### Computed minimum direct gaps for crystals that contain gallium

The table below lists minimum direct gaps for 13 crystals that contain gallium, calculated with BLYP in SIESTA 5.4.2. All calculations use structures relaxed previously with PBE. Mean atomic mass comes from the formula alone, not from the calculations.

| crystal | structure | mean atomic mass (u) | minimum direct gap (eV) |
|---|---|---|---|
| Y2AlGaO6 | R3 | 37 | 3.6 |
| GaAlN2 | Cm | 31 | 2.9 |
| MgAlGaO4 | R3m | 26 | 2.8 |
| ScGa2BN4 | Pm | 31 | 2.7 |
| ScGaN2 | P3m1 | 36 | 2.4 |
| AlGaIn2O6 | R3 | 42 | 2.1 |
| Al2Ga3AsP4 | R3m | 46 | 1.4 |
| Al4GaAs4P | R3m | 51 | 1.3 |
| AlGaIn2N4 | Cm | 48 | 0.9 |
| Ga5InAsP5 | P3m1 | 58 | 0.7 |
| Ga2InAsP2 | Imm2 | 65 | 0.5 |
| Y3GaIn2N6 | P4mm | 54 | 0.4 |
| AlGaIn3N5 | R3m | 51 | 0.2 |

Crystals with a larger minimum direct gap tend to have a lower mean atomic mass, though not without exceptions. Y2AlGaO6 and ScGa2BN4 do not fit the tendency. The minimum direct gap of Y2AlGaO6 is larger (3.6 eV against 2.7 eV), while its mean atomic mass is higher (37 u against 31 u). Minimum direct gap ranges from 0.2 eV for AlGaIn3N5 to 3.6 eV for Y2AlGaO6. Mean minimum direct gap: 0.8 eV for the 6 crystals that contain indium, 2.4 eV for the remaining ones.

Caveat: the calculations say nothing about synthesis. Some of these crystals exist only on paper.